**The formation energy and minimum direct gap of crystals that contain yttrium**

The table covers 10 crystals that contain yttrium. Its columns give the formation energy and minimum direct gap, as calculated with LDA in GPAW.

```
crystal             formation energy (eV/atom)  minimum direct gap (eV)
LaYAl2O6 (P-3m1)                       -3.4895                    3.832
YSc2InN4 (P4mm)                        -1.6234                    0.268
Y2Se3 (P-3m1)                          -1.8080                    1.409
YAlO3 (R-3)                            -3.5601                    4.761
Y4ZrHfSi2O14 (Cm)                      -3.6615                    4.636
YTaGe2O6 (Fm-3m)                       -2.1909                    1.384
NaYF4 (R-3m)                           -3.8912                    6.808
YGaP2 (P3m1)                           -0.5604                    1.155
Y2Si3O9 (P6_3/mcm)                     -3.3997                    4.782
YScAlN3 (P3m1)                         -1.8388                    1.340
```

The table shows a tendency. The higher the formation energy, the smaller the minimum direct gap, in most cases. Compare Y2Si3O9 and Y4ZrHfSi2O14. The formation energy is -3.3997 eV/atom for Y2Si3O9 and -3.6615 eV/atom for Y4ZrHfSi2O14. The minimum direct gap is 4.782 eV for Y2Si3O9 and 4.636 eV for Y4ZrHfSi2O14. So Y2Si3O9 has the higher formation energy but the larger minimum direct gap. The mean formation energy is -3.2603 eV/atom for the 5 crystals that contain oxygen. It is -1.9444 eV/atom for the rest. The lowest formation energy is found for NaYF4, with -3.8912 eV/atom. The highest is found for YGaP2, with -0.5604 eV/atom.